# Point defects in crystals that contain aluminium: distance to the site's neighbours and change in volume per atom

The table lists distance to the site's neighbours and change in volume per atom for 15 point defects in crystals that contain aluminium, calculated with PBEsol in VASP 6.6.1.

```
crystal      crystal structure                                             defect  mean distance to neighbours (Å)  change in volume (%)
Ti4AlN3               P6_3/mmc                                           12.5% Mn                             1.87                -2.298
MnAlGe                  P4/nmm                                             25% Co                             2.57                -0.943
Al3SbAsP                  P3m1                                           8.33% Si                             2.49                -0.584
LaScAl4                   Pmma                         Ga-doped, cell of 24 atoms                             2.72                -0.361
Al2O3                     C2/m                                             25% Si                             1.75                -0.298
Al3GaIn3As7                R3m                          S-doped, cell of 42 atoms                             2.51                 0.187
AlIn3AsN3                   Pm  16.7% Sn, +2.4% biaxial strain in the (100) plane                             2.17                 0.549
AlGaIn2Sb4               I-42m                         Mg-doped, cell of 32 atoms                             2.76                 0.853
AlIn3AsP3                 P3m1                                           16.7% Si                             2.58                 0.879
Al5W3                     Pmmm                                              5% Cd                             2.84                 1.245
AlGa2N3                   P3m1                                            8.33% O                             2.00                 1.276
AlGa3In2P6                  Cm                                           16.7% Si                             2.46                 1.380
NbAl6W                    Cmmm                         Sn-doped, cell of 32 atoms                             2.87                 1.668
Al6GaN7                    R3m                                           5.56% Hg                             2.21                 2.264
GaAlN2                    R-3m                                              25% C                             2.14                 3.723
```

Between the distance to the site's neighbours and the change in volume per atom of these crystals no clear connection appears. The distance to the site's neighbours barely separates AlIn3AsN3 with 16.7% Sn from GaAlN2 with 25% C (2.17 Å, 2.14 Å). The change in volume per atom does: 0.549 % for AlIn3AsN3 with 16.7% Sn, 3.723 % for GaAlN2 with 25% C.